Below, 18 crystals that contain selenium are listed together with their density and refractive index, which were obtained from PBEsol calculations in the unnamed code.

```
crystal               density (g/cm³)  long-wavelength refractive index
Na3TaSe3S (R3m)                  2.47                             1.576
Mg8TeSeS6 (Pm)                   2.56                             2.119
Mg2SeS (I-42d)                   2.73                             2.114
Mg3ZnSe4 (P-43m)                 3.74                             2.308
ScAlCu2SeS3 (P1)                 3.94                             2.908
Zn3Be2SeS4 (I-4m2)               3.96                             2.443
Mg3ZnCd2Se3S3 (P31m)             3.96                             2.365
MgSe (NiAs type)                 4.22                             2.601
LiAl2AgSe4 (I-4)                 4.29                             2.475
ZnAl2Se4 (I-4)                   4.39                             2.568
GaSe (Pnnm)                      4.79                             2.962
Zn2SeS (P-4m2)                   4.84                             2.595
Zn2SeS (Pmn2_1)                  4.84                             2.577
Zn2SeS (I-42d)                   4.84                             2.596
ScAgSe2 (I-42d)                  4.85                             2.745
ZnBeSe2 (P-4m2)                  4.95                             2.589
MgZn5Se6 (Pmm2)                  4.97                             2.627
Zn6Se5S (R3)                     5.20                             2.656
```

Where the refractive index is higher, the density is mostly higher too. One exception is given by ScAlCu2SeS3, whose refractive index (2.908) is higher than that of Zn2SeS (Pmn2_1) (2.577) while its density (3.94 g/cm³) is lower than that of Zn2SeS (Pmn2_1) (4.84 g/cm³). The lowest refractive index was calculated for Na3TaSe3S and the highest for GaSe, with values of 1.576 and 2.962 respectively.